## Table of work function, density of states near the Fermi level and surface energy for films that contain nickel

Calculations with PBEsol, performed in GPAW 26.7.0, provide the work function, density of states near the Fermi level and surface energy of the 13 films that contain nickel tabulated below.

| crystal | crystal structure | film | work function (eV) | DOS within 0.2 eV of the Fermi level (states/eV per atom) | surface energy (J/m²) |
|---|---|---|---|---|---|
| Ni3Bi4(001) | C2/m | 10.9 Å | 4.16 | 0.62 | 0.4 |
| MnCoNi(11-20) | P3m1 | 3.6 Å | 4.28 | 1.28 | 2.9 |
| TiAl3NiPt(010) | Amm2 | 3.9 Å | 4.29 | 0.76 | 1.8 |
| NiCu(11-20) | R-3m | 8.7 Å | 4.60 | 1.17 | 2.4 |
| NiPdGe2(010) | Pmn2_1 | 11.2 Å | 4.64 | 0.44 | 1.7 |
| NiTe(10-10) | NiAs type | 13.8 Å | 4.66 | 0.62 | 0.6 |
| FeNi(001) | Pmma | 4.3 Å | 4.71 | 0.69 | 2.4 |
| Al2NiPt(100) | Pmn2_1 | 6.2 Å | 4.79 | 0.40 | 1.8 |
| NiAs2(100) | Pnnm | 7.0 Å | 4.86 | 0.50 | 1.5 |
| NiP(001) | Pbca | 8.9 Å | 4.88 | 0.40 | 1.3 |
| NiPtMo(100) | Imm2 | 4.0 Å | 4.94 | 1.25 | 2.8 |
| CoNi2Si6(100) | I4/mmm | 7.6 Å | 4.95 | 0.26 | 1.6 |
| Ni4WMo(100) | C2/m | 7.6 Å | 5.27 | 1.12 | 2.9 |

- The density of states near the Fermi level and the surface energy show a broad tendency to go together. Crystals with a higher density of states near the Fermi level mostly also have a higher surface energy.
- The trend does not hold for all pairs. The density of states near the Fermi level of Ni3Bi4(001) is higher than that of Al2NiPt(100) (0.62 states/eV per atom against 0.40 states/eV per atom), but its surface energy is lower (0.4 J/m² against 1.8 J/m²).
- NiTe(10-10) and CoNi2Si6(100) also depart from the tendency. The density of states near the Fermi level of NiTe(10-10) is higher (0.62 states/eV per atom compared with 0.26 states/eV per atom), but its surface energy is lower, at 0.6 J/m² against 1.6 J/m² for CoNi2Si6(100).